## Crystals that contain molybdenum with their computed formation energies

Listed are 12 crystals that contain molybdenum together with their formation energies. The numbers come from calculations with PBEsol, run in VASP. Keep in mind that the mean atomic mass is simply worked out from the formula and is not an output of the calculations.

```
crystal	formation energy (eV/atom)	mean atomic mass (u)
Mo3AsP2 (R32)	-0.582	71
TiRuMo2C2 (Imm2)	-0.220	61
TaMoB4 (Pmmm)	-0.528	53
CoRe6Mo (P-6m2)	0.063	159
Ta2MoO8 (Cmm2)	-2.574	53
W3MoO12 (Amm2)	-2.155	52
Al8NiCuMo2 (P4/mmm)	-0.228	44
Rb2MoAsP (Immm)	0.057	75
HfNbMo2 (P2/m)	0.006	116
Ti2TaVMo2 (Pmma)	0.094	87
ZrMoSi2 (R-3m)	-0.297	61
AlNiCuMo (Pmmm)	-0.048	61
```

The formation energy spans a range from −2.574 eV/atom for Ta2MoO8 up to 0.094 eV/atom for Ti2TaVMo2, which mark the lowest and highest values in the set. Crystals with a higher formation energy tend to have a higher mean atomic mass as well, though the trend has exceptions. Al8NiCuMo2 runs against this trend. Its formation energy is higher than that of Mo3AsP2 (−0.228 eV/atom against −0.582 eV/atom), yet its mean atomic mass is lower (44 u against 71 u).